Table of maximum atomic spin moment, band gap, ionisation energy and electron affinity: single layers

Here we compare 9 single layers by their maximum atomic spin moment, band gap, ionisation energy and electron affinity. The values are not measured but calculated, with r2SCAN in GPAW.

| crystal | max. spin moment of an atom (μB) | band gap (eV) | ionisation energy (eV) | electron affinity (eV) |
|---|---|---|---|---|
| MnBi2Se4 | 4.332 | 0.99 | 5.54 | 4.5 |
| MnBi2Te4 | 4.290 | 1.06 | 5.05 | 4.0 |
| FeClO | 4.073 | 0.78 | 7.20 | 6.4 |
| CrPS4 | 2.793 | 1.43 | 6.16 | 4.7 |
| Cr2AsPS8 | 2.783 | 0.85 | 6.23 | 5.4 |
| CoBr2 | 2.526 | 1.51 | 6.64 | 5.1 |
| NiBr2 | 1.550 | 1.85 | 6.66 | 4.8 |
| VS2 | 1.006 | 0.49 | 6.26 | 5.8 |
| CuMoTeO6 | 0.699 | 0.62 | 7.68 | 7.1 |

There is a tendency for ionisation energy and maximum atomic spin moment to run in opposite directions: a higher ionisation energy generally comes with a smaller maximum atomic spin moment. Not every pair fits, however. For FeClO and VS2 the ionisation energy is 7.20 eV and 6.26 eV, and the maximum atomic spin moment is 4.073 μB and 1.006 μB, so the higher ionisation energy here goes with the larger maximum atomic spin moment. No crystal in the table exceeds MnBi2Se4 in maximum atomic spin moment, which reaches 4.332 μB there, and none falls below CuMoTeO6, at 0.699 μB. Compare CrPS4 and VS2. Their ionisation energy is almost equal, at 6.16 eV and 6.26 eV, whereas the maximum atomic spin moment is 2.793 μB for the one and 1.006 μB for the other.